The table lists the mean nearest-neighbour distance, effective electron mass and effective hole mass of 11 crystals of three elements, calculated with rev-vdW-DF2 in Quantum ESPRESSO. Unlike the other columns, the mean atomic mass is determined by the formula alone and was not calculated.

```
crystal            mean nearest-neighbour distance (Å)  electron mass (mₑ)  hole mass (mₑ)  mean atomic mass (u)
B2AsN (P-6m2)                                   1.7570                0.12            0.12                 27.64
Ba2Bi2Se5 (P-3m1)                               3.0788                0.23            0.52                120.83
Ge4TeSe3 (Pm)                                   2.6021                0.23            0.35                 81.88
Ge8Se7S (Pm)                                    2.5566                0.24            0.42                 72.87
Ge2SeS (Pmc2_1)                                 2.4863                0.25            0.44                 64.07
Sn3Se5S (P3m1)                                  2.7159                0.29            0.64                 87.01
CdPbO2 (P4mm)                                   2.2903                0.44            1.06                 87.90
BaPbF4 (P4/nmm)                                 2.3971                0.61            4.96                 70.09
CdPbBr4 (P2/m)                                  2.8647                0.65            1.23                106.54
Ga2Ge2O5 (P-3m1)                                2.1329                0.99            1.07                 40.52
ZrSnF6 (P2/c)                                   2.1030                1.40            1.32                 40.49
```

The largest effective hole mass in the table belongs to BaPbF4 (4.96 mₑ), the smallest effective hole mass to B2AsN (0.12 mₑ). Effective electron mass and effective hole mass are positively correlated in this set: crystals whose effective electron mass is larger mostly have a larger effective hole mass. Compared with BaPbF4, Ga2Ge2O5 combines a larger effective electron mass (0.99 mₑ versus 0.61 mₑ) with a smaller effective hole mass (1.07 mₑ versus 4.96 mₑ), contrary to the tendency stated above.